## A table of point defects in crystals that contain zinc: outward shift of the neighbours and maximum shift of a host atom

Here are 17 point defects in crystals that contain zinc, each with its outward shift of the neighbours and maximum shift of a host atom as calculated using Stillinger-Weber in LAMMPS.

```
crystal     crystal structure                                                                                defect  mean outward shift of neighbours (Å)  max. shift of a host atom (Å)
ZnHgTeSe                  R3m                                                   Hg-on-Se antisite, cell of 28 atoms                                  0.24                           0.26
ZnHgS2                    R3m                                                   Hg-on-Zn antisite, cell of 28 atoms                                  0.14                           0.17
ZnCd2HgTe4               P3m1                                                   Hg-on-Zn antisite, cell of 32 atoms                                  0.11                           0.13
Zn5CdS6                  P3m1                                             S vacancy (site 6 of 6), cell of 35 atoms                                 -0.01                           0.04
Zn2Cd2SeS3                R3m                                            Cd vacancy (site 1 of 2), cell of 31 atoms                                 -0.02                           0.05
Zn4HgTe5                  R3m                                     Hg-on-Te antisite (site 1 of 5), cell of 30 atoms                                 -0.03                           0.05
ZnCd5Se5S                  Pm                                            Se vacancy (site 4 of 5), cell of 23 atoms                                 -0.03                           0.04
Zn3SeS2                  P3m1                                                          Se vacancy, cell of 23 atoms                                 -0.05                           0.07
ZnCd3Se2S2               P3m1                                           Se vacancy (next to 4 Cd), cell of 31 atoms                                 -0.06                           0.08
Zn2SeS                   C222                Zn vacancy, +0.75% biaxial strain in the (110) plane, cell of 31 atoms                                 -0.09                           0.31
Zn3Cd3SeS5               P3m1                                            Zn vacancy (site 1 of 3), cell of 35 atoms                                 -0.21                           0.63
ZnS                    P6_3mc                                            Zn vacancy (site 3 of 3), cell of 35 atoms                                 -0.32                           0.34
ZnCd3Se3S                 R3m                                                          Cd vacancy, cell of 31 atoms                                 -0.32                           0.47
Zn3Cd2S5                  R3m                                            Zn vacancy (site 3 of 3), cell of 29 atoms                                 -0.32                           0.34
ZnHg2S3                  P3m1                                            Hg vacancy (site 1 of 2), cell of 23 atoms                                 -0.33                           0.48
ZnTe                 wurtzite                                                          Zn vacancy, cell of 35 atoms                                 -0.40                           0.41
ZnCd3S4                  P3m1  Cd vacancy (site 2 of 3), −2.4% biaxial strain in the (0001) plane, cell of 31 atoms                                 -0.41                           0.52
```

As a loose trend, the outward shift of the neighbours is smaller in those crystals whose maximum shift of a host atom is larger. One pair that breaks the pattern is the Hg-on-Se antisite in ZnHgTeSe and the Hg-on-Te antisite in Zn4HgTe5. Although the Hg-on-Se antisite in ZnHgTeSe has a larger maximum shift of a host atom (0.26 Å, compared with 0.05 Å for the Hg-on-Te antisite in Zn4HgTe5), its outward shift of the neighbours is larger (0.24 Å, compared with -0.03 Å). A further exception comes from the Hg-on-Zn antisite in ZnHgS2 and the Se vacancy in ZnCd5Se5S. The maximum shift of a host atom of the Hg-on-Zn antisite in ZnHgS2 is larger, 0.17 Å compared with 0.04 Å, but its outward shift of the neighbours of 0.14 Å is larger than the -0.03 Å found for the Se vacancy in ZnCd5Se5S.